The table below lists the density, volume per atom and minimum direct gap of 15 crystals that contain selenium, calculated with GFN1-xTB in tblite. The mean atomic mass listed in the table is not a result of the calculations but follows directly from the chemical formula.

```
crystal    structure  mean atomic mass (u)  density (g/cm³)  volume per atom (Å³)  minimum direct gap (eV)
WSeS            Imm2                    98              9.1                17.865                     1.80
W2SeS3           R3m                    90              8.7                17.271                     1.71
W2SeS3          Pmm2                    90              8.6                17.457                     1.65
W3MoSe5S3         Cm                    95              8.6                18.287                     1.61
W4Se7S            Pm                   110              9.8                18.591                     1.52
W3MoSe8         Imm2                   107              9.3                19.040                     1.47
W2MoSe2S4       P3m1                    83              7.8                17.737                     1.32
WMo3TeSe7       P3m1                    96              8.1                19.590                     1.30
WMoSe2S2         R3m                    84              7.6                18.177                     1.29
WMo3Se8         Imm2                    92              7.7                19.733                     1.24
W3MoSe4S4       P3m1                    91              8.4                17.972                     0.99
WMo3Se5S3       P3m1                    80              7.1                18.885                     0.88
ZrSeS             Cm                    67              4.4                25.323                     0.52
Zr3HfSe8       P-43m                    90              6.3                23.688                     0.48
W3MoSe12          P4                   100              6.3                26.225                     0.38
```

No crystal in the table exceeds the volume per atom of W3MoSe12, which is 26.225 Å³, and none falls below that of W2SeS3 (R3m), which is 17.271 Å³. In general, the volume per atom is smaller where the minimum direct gap is larger, with some exceptions. The tendency does not hold for W3MoSe8 and W3MoSe4S4: with 1.47 eV the minimum direct gap of W3MoSe8 is larger than the 0.99 eV of W3MoSe4S4, while the volume per atom of W3MoSe8, 19.040 Å³, is larger than that of W3MoSe4S4, 17.972 Å³. Another exception is found for W3MoSe5S3 and W2MoSe2S4. Although W3MoSe5S3 has the larger minimum direct gap, at 1.61 eV against 1.32 eV, its volume per atom of 18.287 Å³ is larger than the 17.737 Å³ obtained for W2MoSe2S4. Among the crystals in the table, 10 contain sulfur. Their mean volume per atom is 18.756 Å³, while that of the rest is 21.655 Å³.